The table holds calculated degree of spin polarisation near the Fermi level and lattice parameter a of 19 crystals of space group I4/m. Method: PBEsol. Program: VASP.

| crystal | degree of spin polarisation (%) | a (Å) |
|---|---|---|
| Sr2CoTeO6 | 99.86 | 5.5540 |
| Sr2MgReO6 | 60.13 | 5.5439 |
| Ba2CuMoSe6 | 81.72 | 6.4337 |
| BaFe2Se4 | 19.94 | 7.7390 |
| RuSnPb2O6 | 87.94 | 5.6031 |
| VAu4 | 71.20 | 6.3988 |
| Nb4VN5 | 28.85 | 6.8602 |
| Ti4CrN5 | 5.83 | 6.5924 |
| HfRuPb2O6 | 84.90 | 5.6443 |
| Sr2CoWO6 | 99.07 | 5.5259 |
| Li4MoO4 | 56.28 | 7.6230 |
| RuGePb2O6 | 81.71 | 5.4563 |
| La2ScRuO6 | 92.89 | 5.5568 |
| Ta4VN5 | 28.32 | 6.8716 |
| La2GaRuO6 | 92.56 | 5.4759 |
| Lu2AlFeO6 | 66.08 | 5.2659 |
| Sr2CaRuO6 | 81.87 | 5.6666 |
| V4CrN5 | 15.10 | 6.4440 |
| Li4TiH4 | 16.03 | 6.7988 |

A higher degree of spin polarisation near the Fermi level mostly goes with a smaller lattice parameter a. RuSnPb2O6 does not follow this. Its degree of spin polarisation near the Fermi level is higher than that of Lu2AlFeO6, 87.94 % against 66.08 %. Yet its lattice parameter a is larger: 5.6031 Å against 5.2659 Å.